For 19 cadmium vacancies, the maximum shift of a host atom and outward shift of the neighbours were calculated with PBEsol, using GPAW, and the results are collected in the following table.

| crystal | crystal structure | defect | max. shift of a host atom (Å) | mean outward shift of neighbours (Å) |
|---|---|---|---|---|
| Al2CdSe4 | spinel | Cd vacancy, cell of 27 atoms | 0.08 | -0.07 |
| CdSe2 | Pa-3 | Cd vacancy, cell of 23 atoms | 0.09 | -0.08 |
| Zn3CdS4 | P3m1 | Cd vacancy, cell of 31 atoms | 0.25 | -0.21 |
| Zn2BeCdS4 | P3m1 | Cd vacancy, cell of 31 atoms | 0.29 | -0.25 |
| Cd2AsI | R3m | Cd vacancy (4-fold site), cell of 27 atoms | 0.21 | 0.21 |
| CdAu | R-3m | Cd vacancy, cell of 31 atoms | 0.10 | -0.06 |
| ZnCdTeSe | P3m1 | Cd vacancy, cell of 35 atoms | 0.24 | -0.23 |
| Zn2Cd4Se5S | P3m1 | Cd vacancy (site 3 of 4), cell of 35 atoms | 0.29 | -0.26 |
| CaCd3O4 | P4/mmm | Cd vacancy (site 2 of 2), cell of 31 atoms | 0.18 | 0.16 |
| ZnCdO2 | P4/mmm | Cd vacancy, cell of 31 atoms | 0.13 | 0.05 |
| CdS | rock salt | Cd vacancy, cell of 31 atoms | 0.13 | 0.13 |
| ZnCdSe2 | P-4m2 | Cd vacancy, cell of 31 atoms | 0.25 | -0.23 |
| Cd2TeS | R3m | Cd vacancy (next to 1 S and 3 Te), cell of 27 atoms | 0.46 | -0.37 |
| MnCd4S5 | R3m | Cd vacancy (site 1 of 4), cell of 29 atoms | 0.23 | -0.06 |
| CdSe | zinc blende | Cd vacancy, cell of 31 atoms | 0.23 | -0.23 |
| Cd5SeS4 | R3m | Cd vacancy (site 5 of 5), cell of 29 atoms | 0.28 | -0.25 |
| In2CdO4 | spinel | Cd vacancy, cell of 27 atoms | 0.11 | 0.11 |
| Cd3Te2Se | I-4m2 | Cd vacancy (next to 4 Te), cell of 29 atoms | 0.34 | -0.34 |
| CdCl2 | – | Cd vacancy, sheet, cell of 35 atoms | 0.15 | 0.14 |

As a rule, though with some exceptions, the crystals with a larger outward shift of the neighbours are those with a smaller maximum shift of a host atom. One departure concerns the Cd vacancy in Cd2AsI and the Cd vacancy in Al2CdSe4. With an outward shift of the neighbours of 0.21 Å, the Cd vacancy in Cd2AsI exceeds the Cd vacancy in Al2CdSe4 (-0.07 Å), while its maximum shift of a host atom, at 0.21 Å, is larger than that of the Cd vacancy in Al2CdSe4, at 0.08 Å.

The comparison of the Cd vacancy in CaCd3O4 with the Cd vacancy in CdSe2 likewise departs from the trend. Here the Cd vacancy in CaCd3O4 exhibits the larger outward shift of the neighbours (0.16 Å versus -0.08 Å), yet its maximum shift of a host atom of 0.18 Å is larger than the 0.09 Å found for the Cd vacancy in CdSe2. A mean outward shift of the neighbours of -0.31 Å is found for the 3 crystals that contain tellurium, as against -0.06 Å for the rest of the table.